For 9 point defects in crystals that contain silicon, maximum shift of a host atom, outward shift of the neighbours and defect formation energy were computed. The method was SevenNet-0, and the program was SevenNet 0.13.0. The table shows the results.

| crystal | crystal structure | defect | max. shift of a host atom (Å) | mean outward shift of neighbours (Å) | defect formation energy (eV) |
|---|---|---|---|---|---|
| SiGeSn2O8 | C2/m | O vacancy (next to 1 Ge and 2 Sn), cell of 35 atoms | 0.30 | -0.05 | 3.932 |
| Si3Ge7 | R3m | Ge-on-Si antisite (site 3 of 3), cell of 40 atoms | 0.06 | 0.04 | 0.018 |
| SrSi2 | I4_1/amd | Si vacancy, cell of 29 atoms | 0.11 | 0.06 | -0.281 |
| Mg2Si | antifluorite | Si vacancy, cell of 47 atoms | 0.03 | -0.03 | 1.356 |
| LuTaSi2O8 | I-4 | Si vacancy (site 1 of 2), cell of 23 atoms | 0.27 | 0.23 | 12.708 |
| Si4GeSnN8 | Pm | Si vacancy (site 1 of 4), cell of 27 atoms | 0.53 | 0.19 | 10.310 |
| Mg2SiGeO6 | R3 | Ge vacancy, cell of 39 atoms | 0.27 | 0.17 | 10.002 |
| Si7Ge | R3m | Si vacancy (site 1 of 7), cell of 31 atoms | 0.22 | -0.19 | 1.396 |
| Nb3WSi8 | Immm | Nb vacancy (site 1 of 2), cell of 35 atoms | 0.13 | -0.07 | 2.336 |

The Si vacancy in Si4GeSnN8 has the largest maximum shift of a host atom in the table, 0.53 Å. The smallest maximum shift of a host atom belongs to the Si vacancy in Mg2Si, with 0.03 Å. Sorted by maximum shift of a host atom, the crystals show a mostly rising defect formation energy. A crystal with a larger maximum shift of a host atom usually has a higher defect formation energy. The Si vacancy in SrSi2 and the Si vacancy in Mg2Si break the trend. The maximum shift of a host atom is larger for the Si vacancy in SrSi2 (0.11 Å) than for the Si vacancy in Mg2Si (0.03 Å). The defect formation energy is lower for the Si vacancy in SrSi2 (-0.281 eV) than for the Si vacancy in Mg2Si (1.356 eV). The crystals that contain germanium number 5. Their maximum shift of a host atom is 0.28 Å on average, against 0.14 Å for the others.